## Worked example: the minimum direct gap, surface energy and electron affinity of films that contain fluorine

Here we look at 7 films that contain fluorine. Their minimum direct gap, surface energy and electron affinity, as listed below, are results of calculations with PBEsol+D3(BJ), performed in SIESTA 5.4.2.

```
crystal        crystal structure    film  minimum direct gap (eV)  surface energy (J/m²)  electron affinity (eV)
ZnHgF4(100)                 Cmmm  10.5 Å                      2.1                  0.688                   5.731
KSbF6(001)                 Fm-3m  13.6 Å                      4.7                  0.153                   4.538
LaAgF4(11-20)               R-3m   8.3 Å                      2.7                  0.760                   2.435
LuOF(0001)                  R-3m  18.6 Å                      4.8                  1.577                   1.817
LaOF(0001)                  R-3m  13.4 Å                      4.1                  1.313                   1.537
RbLaF4(11-20)               R-3m   4.2 Å                      6.4                  0.577                   0.616
SrF2(111)               fluorite  16.6 Å                      6.9                  0.705                   0.608
```

Among these crystals, the surface energy is highest for LuOF(0001) and lowest for KSbF6(001), with values of 1.577 J/m² and 0.153 J/m² respectively. The surface energy does not follow the electron affinity in any clear way here.